### Calculated band gap, volume per atom, density and Debye temperature of crystals that contain lithium

This table gives the band gap, volume per atom, density and Debye temperature of 6 crystals that contain lithium. The figures were calculated, using PBE+D3(BJ) within GPAW. Keep in mind that PBE+D3(BJ) usually underestimates band gaps compared with measurement.

```
crystal    structure  band gap (eV)  volume per atom (Å³)  density (g/cm³)  elastic Debye temperature (K)
LiBeP         P4/nmm           1.13                12.307             2.11                            697
LiCl       rock salt           6.66                15.943             2.21                            456
Li5GaTeN2     P4/mmm           0.41                15.127             3.17                            369
LiBr       rock salt           5.23                19.523             3.69                            293
LiI        rock salt           4.36                25.212             4.41                            221
LiBiSCl2        Cmcm           2.40                21.365             4.96                            248
```

The density and the Debye temperature tend to move in opposite directions: a higher density mostly goes with a lower Debye temperature. One case running against this is LiBiSCl2, whose density (4.96 g/cm³) exceeds that of LiI (4.41 g/cm³) while its Debye temperature (248 K) is higher than that of LiI (221 K). Of the crystals listed, LiBeP has the highest Debye temperature (697 K) and LiI the lowest (221 K).